Computed densities of crystals of space group R-3m that contain bromine

Below you will find densities of 12 crystals of space group R-3m that contain bromine. The numbers come from PET-OMAD-S calculations run in UPET. Mean atomic mass is listed for reference only. It comes from the formula, not from the calculations.

| crystal | mean atomic mass (u) | density (g/cm³) |
|---|---|---|
| K4PBr | 44.5 | 1.87 |
| Ca2PBr | 47.8 | 3.04 |
| Na4TlBrCl4 | 51.8 | 3.49 |
| Ca2AsBr | 58.7 | 3.57 |
| Sr2BBrN2 | 49.0 | 3.85 |
| Ga4Br7 | 76.2 | 4.16 |
| Cs2CdPbBr3Cl3 | 93.1 | 4.56 |
| Sr2BrN | 67.3 | 4.71 |
| NaCuBr2 | 61.6 | 4.73 |
| Ba2BrN | 92.1 | 5.38 |
| Tl2BrCl | 131.0 | 6.52 |
| Ag5AsBr2 | 96.8 | 7.29 |

Sorting by mean atomic mass mostly sorts by density as well: crystals with a higher mean atomic mass generally show a higher density. Ga4Br7 goes against this: its mean atomic mass is higher than that of NaCuBr2 (76.2 u against 61.6 u), yet its density is lower (4.16 g/cm³ against 4.73 g/cm³). Ga4Br7 has the heavier atoms, yet it is the less dense of the two. The reason is that its atoms take up more room, 30.427 Å³ per atom against 21.640 Å³ for NaCuBr2. The density is highest for Ag5AsBr2, at 7.29 g/cm³, and lowest for K4PBr, at 1.87 g/cm³.

As usual with this kind of calculation, it is not clear that every crystal here can be made. Some exist only on paper.